Maximum zone-centre phonon frequency without LO shift and Young's modulus across crystals that contain boron

For 18 crystals that contain boron we have calculated the maximum zone-centre phonon frequency without LO shift and Young's modulus with r2SCAN, using the unnamed code, and the results are collected in the following table.

```json
[
  {"crystal": "Mg2Ni3B", "structure": "R-3m", "max. phonon at Γ, no LO shift (cm⁻¹)": 420.0, "Young's modulus (GPa)": 210.58},
  {"crystal": "WMoB", "structure": "P3m1", "max. phonon at Γ, no LO shift (cm⁻¹)": 692.2, "Young's modulus (GPa)": 422.11},
  {"crystal": "ZrHfSiB", "structure": "P4/mmm", "max. phonon at Γ, no LO shift (cm⁻¹)": 441.5, "Young's modulus (GPa)": 189.86},
  {"crystal": "PdW2B2", "structure": "Immm", "max. phonon at Γ, no LO shift (cm⁻¹)": 811.2, "Young's modulus (GPa)": 350.46},
  {"crystal": "Ti2AlB", "structure": "P6_3/mmc", "max. phonon at Γ, no LO shift (cm⁻¹)": 620.3, "Young's modulus (GPa)": 198.09},
  {"crystal": "AlB2Sb2As", "structure": "P3m1", "max. phonon at Γ, no LO shift (cm⁻¹)": 607.6, "Young's modulus (GPa)": 161.60},
  {"crystal": "GaBP2", "structure": "R3m", "max. phonon at Γ, no LO shift (cm⁻¹)": 728.0, "Young's modulus (GPa)": 205.59},
  {"crystal": "MoB2", "structure": "P6/mmm", "max. phonon at Γ, no LO shift (cm⁻¹)": 867.4, "Young's modulus (GPa)": 441.70},
  {"crystal": "ThMoB4", "structure": "Cmmm", "max. phonon at Γ, no LO shift (cm⁻¹)": 868.1, "Young's modulus (GPa)": 450.30},
  {"crystal": "YB6", "structure": "Pm-3m", "max. phonon at Γ, no LO shift (cm⁻¹)": 1345.9, "Young's modulus (GPa)": 228.08},
  {"crystal": "In3BAs2P2", "structure": "R3m", "max. phonon at Γ, no LO shift (cm⁻¹)": 700.4, "Young's modulus (GPa)": 80.95},
  {"crystal": "TaB", "structure": "rock salt", "max. phonon at Γ, no LO shift (cm⁻¹)": 589.8, "Young's modulus (GPa)": 417.77},
  {"crystal": "B2PN", "structure": "P-4m2", "max. phonon at Γ, no LO shift (cm⁻¹)": 920.6, "Young's modulus (GPa)": 505.87},
  {"crystal": "ThVB4", "structure": "Cmmm", "max. phonon at Γ, no LO shift (cm⁻¹)": 897.1, "Young's modulus (GPa)": 433.77},
  {"crystal": "HfVB2", "structure": "P4/mmm", "max. phonon at Γ, no LO shift (cm⁻¹)": 725.0, "Young's modulus (GPa)": 296.07},
  {"crystal": "GaBP2", "structure": "P3m1", "max. phonon at Γ, no LO shift (cm⁻¹)": 740.8, "Young's modulus (GPa)": 203.42},
  {"crystal": "BaScBO3F2", "structure": "P-62c", "max. phonon at Γ, no LO shift (cm⁻¹)": 1260.0, "Young's modulus (GPa)": 86.95},
  {"crystal": "BaInBO3F2", "structure": "P-62c", "max. phonon at Γ, no LO shift (cm⁻¹)": 1279.5, "Young's modulus (GPa)": 86.07}
]
```

In this table, the maximum zone-centre phonon frequency without LO shift and the Young's modulus show no clear relation to each other. The Young's modulus ranges from 80.95 GPa for In3BAs2P2 up to 505.87 GPa for B2PN. Compare WMoB with In3BAs2P2: their maximum zone-centre phonon frequency without LO shift is almost the same, 692.2 cm⁻¹ against 700.4 cm⁻¹, while their Young's modulus stands well apart, 422.11 GPa against 80.95 GPa. These calculations do not show whether each crystal here can be made, and a few of them exist only on paper.